I calculated the bulk modulus and volume per atom of 13 crystals that contain tin with PBEsol, using GPAW, and put the results in the table below.

```
crystal,bulk modulus (GPa),volume per atom (Å³)
SiSn3O8 (R-3),236.59,10.078
KLaSn2O6 (P4/mmm),159.08,13.316
CuSnO2 (I4mm),95.82,15.319
GeSnS2 (Pm),45.38,21.157
Si5Sn (P3m1),80.38,22.217
GeSnSe2 (P4/mmm),61.24,23.949
Sn2Pb2P2BrCl (P2/m),46.88,26.694
SiGeSn2Se4S4 (C2),17.24,26.721
SiSn (wurtzite),62.36,26.858
SnPb3Se4 (Pm-3m),54.92,27.808
KSnP (P6_3mc),31.69,28.703
CaSn3Te4 (Pm-3m),47.31,31.063
Ca2Sn (antifluorite),33.15,34.762
```

Of all the entries, SiSn3O8 comes out with the highest bulk modulus (236.59 GPa), while the lowest bulk modulus belongs to SiGeSn2Se4S4 (17.24 GPa). The bulk modulus and the volume per atom run against each other fairly well: a higher bulk modulus mostly means a smaller volume per atom, with some exceptions. One case that doesn't fit is SiSn compared with GeSnS2. The bulk modulus of SiSn is 62.36 GPa and that of GeSnS2 is 45.38 GPa, but the volume per atom of SiSn (26.858 Å³) is larger than the 21.157 Å³ of GeSnS2. CaSn3Te4 and SiGeSn2Se4S4 break the trend as well. CaSn3Te4 has the higher bulk modulus of the two (47.31 GPa vs. 17.24 GPa), but its volume per atom of 31.063 Å³ is larger than the 26.721 Å³ I get for SiGeSn2Se4S4.